The minimum direct gaps of 13 crystals that contain indium are listed below. They were computed with VASP, using r2SCAN. The geometry of each crystal was relaxed beforehand, using LDA. The mean atomic mass depends only on the formula, not on the calculations.

| crystal | structure | mean atomic mass (u) | minimum direct gap (eV) |
|---|---|---|---|
| In2Cu2Se3S | C2 | 78.21 | 0.2 |
| Ga2In2As3P | R3m | 78.10 | 0.3 |
| AlInSe3 | P6_3/mmc | 75.74 | 0.5 |
| GaIn2P3 | Imm2 | 65.38 | 1.5 |
| Ga2InP3 | Imm2 | 57.86 | 1.9 |
| La2Sc2InN5 | C2/m | 55.26 | 1.3 |
| TaNbIn2O8 | I-4m2 | 52.62 | 3.1 |
| YScIn2N4 | P2/m | 52.44 | 2.7 |
| Ga4InN5 | R3m | 46.37 | 1.1 |
| Sc2AlIn3N6 | C2/m | 45.45 | 3.2 |
| LaScAlInO6 | R3 | 42.17 | 3.7 |
| AlInO3 | C2/m | 37.96 | 3.0 |
| Al2Ga2InN5 | R3m | 37.83 | 3.1 |

At the top of the range in minimum direct gap stands LaScAlInO6, with 3.7 eV. At the bottom stands In2Cu2Se3S, with 0.2 eV. The table shows an inverse link. A higher mean atomic mass mostly comes with a smaller minimum direct gap.

Ga2InP3 does not fit the pattern when set beside Ga4InN5. Its mean atomic mass is higher (57.86 u against 46.37 u). Its minimum direct gap is larger (1.9 eV against 1.1 eV). If only the 3 crystals that contain oxygen are counted, the mean minimum direct gap is 3.3 eV. The other crystals give a mean of 1.6 eV.